### Table of band gaps for crystals that contain zirconium

We calculated band gaps for 7 crystals that contain zirconium. The method was PBE. The program was CP2K 2026.2. The results are listed below. The structures used here come from an earlier relaxation with PBEsol. Mean atomic masses were not calculated by the method. They are taken from the formula.

```json
[
  {"crystal": "SrZrO3 (I4/mcm)", "band gap (eV)": 3.7, "mean atomic mass (u)": 45.4},
  {"crystal": "Ba2ZrTiO6 (P4mm)", "band gap (eV)": 2.4, "mean atomic mass (u)": 51.0},
  {"crystal": "ZrRuN2 (R-3m)", "band gap (eV)": 0.4, "mean atomic mass (u)": 55.1},
  {"crystal": "ZrHfCo4Si4 (C2/m)", "band gap (eV)": 0.0, "mean atomic mass (u)": 61.8},
  {"crystal": "MgZr3 (Cu3Au type)", "band gap (eV)": 0.0, "mean atomic mass (u)": 74.5},
  {"crystal": "ZrPtGe (half-Heusler)", "band gap (eV)": 1.3, "mean atomic mass (u)": 119.6},
  {"crystal": "ZrHf (WC type)", "band gap (eV)": 0.0, "mean atomic mass (u)": 134.9}
]
```

Where the band gap is larger, the mean atomic mass is usually lower. Compare ZrPtGe with ZrHfCo4Si4. The band gap of ZrPtGe, 1.3 eV, is larger than the 0.0 eV of ZrHfCo4Si4. The mean atomic mass of ZrPtGe, 119.6 u, is higher than the 61.8 u of ZrHfCo4Si4. This goes against the tendency.